Here we turn to 17 phosphorus-doped crystals that contain nitrogen. Their substitution energy, change in volume per atom and distance to the site's neighbours, as listed in the table, come from calculations with SevenNet-0 performed in SevenNet 0.13.0.

| crystal | crystal structure | defect | substitution energy (eV) | change in volume (%) | mean distance to neighbours (Å) |
|---|---|---|---|---|---|
| ZrNbCN | P4/mmm | P-doped, +3.6% biaxial strain in the (001) plane, cell of 32 atoms | 0.0 | 1.94 | 2.495 |
| Nb3CN2 | P-6m2 | P-doped, cell of 24 atoms | 0.4 | 3.81 | 2.429 |
| ZrHf3C3N | R3m | P-doped, cell of 32 atoms | 0.5 | 2.37 | 2.462 |
| Zr3CN2 | C2/m | P-doped, cell of 24 atoms | 0.7 | 3.16 | 2.474 |
| MoN | P6_3/mmc | P-doped, cell of 32 atoms | 0.8 | 2.79 | 2.335 |
| TiTaCN | R3m | P-doped, cell of 28 atoms | 0.9 | 2.54 | 2.379 |
| Ca6Pb2SeN | Fm-3m | P-doped, cell of 40 atoms | 1.1 | -0.12 | 2.749 |
| Th2SeN2 | I4/mmm | P-doped, cell of 25 atoms | 2.1 | -1.19 | 3.770 |
| ZrN | rock salt | P-doped, cell of 32 atoms | 2.5 | 2.98 | 2.456 |
| Hf3Ti2N5 | C2/m | P-doped, cell of 30 atoms | 2.6 | 2.94 | 2.382 |
| TaNb2N3 | P-6m2 | P-doped, cell of 24 atoms | 2.6 | 3.97 | 2.409 |
| Hf4CN3 | R-3m | P-doped, cell of 32 atoms | 2.7 | 2.95 | 2.446 |
| ZrHfN2 | P-6m2 | P-doped, cell of 36 atoms | 2.9 | 2.76 | 2.451 |
| HfTi4N5 | C2/m | P-doped, cell of 30 atoms | 3.1 | 3.28 | 2.363 |
| GaAlN2 | R3m | P-doped, cell of 28 atoms | 3.5 | 5.33 | 2.270 |
| AlN | wurtzite | P-doped, cell of 36 atoms | 4.2 | 4.07 | 2.250 |
| TaNO | P2_1/c | P-doped, cell of 24 atoms | 6.7 | 2.06 | 2.414 |

Broadly speaking, change in volume per atom and distance to the site's neighbours move in opposite directions: the crystals whose change in volume per atom is larger mostly show a smaller distance to the site's neighbours. Counter to this trend, the change in volume per atom of P-doped Nb3CN2 (3.81 %) is larger than that of P-doped MoN (2.79 %), and yet the distance to the site's neighbours of P-doped Nb3CN2 (2.429 Å) is larger than that of P-doped MoN (2.335 Å). Of the crystals listed, P-doped Th2SeN2 has the largest distance to the site's neighbours, at 3.770 Å, and P-doped AlN the smallest, at 2.250 Å. Here the defects carry no charge, and the energies assume that atoms are exchanged with the pure elements.